Calculated density and volume per atom: crystals of three elements

What the table holds is the density and volume per atom of 7 crystals of three elements, and every value comes from an optB88-vdW calculation run in SIESTA 5.4.2.

| crystal | structure | density (g/cm³) | volume per atom (Å³) |
|---|---|---|---|
| BaSr3O4 | Pm-3m | 5.206 | 18.5 |
| BeAg4O6 | R-3m | 5.530 | 14.6 |
| SnPbCl6 | P312 | 3.652 | 30.6 |
| Mo4SeS | P-3m1 | 8.103 | 16.9 |
| ZnCoSe2 | P-4m2 | 5.333 | 22.0 |
| Ti2PTe2 | R-3m | 5.564 | 22.8 |
| AlIn4P5 | R3m | 4.137 | 25.7 |

There's a trend here: go to a larger volume per atom and the density tends to be lower. Take Ti2PTe2 and BaSr3O4, though. The volume per atom of Ti2PTe2 is larger, 22.8 Å³ to 18.5 Å³, but its density, at 5.564 g/cm³, is higher than the 5.206 g/cm³ of BaSr3O4. Even with the larger volume per atom, Ti2PTe2 comes out denser than BaSr3O4. Its atoms are heavier on average (76.38 u against 58.02 u), and with density being mean atomic mass over volume per atom, that is what does it. If we look down the density column, Mo4SeS has the highest density, 8.103 g/cm³, while SnPbCl6 has the lowest density, 3.652 g/cm³.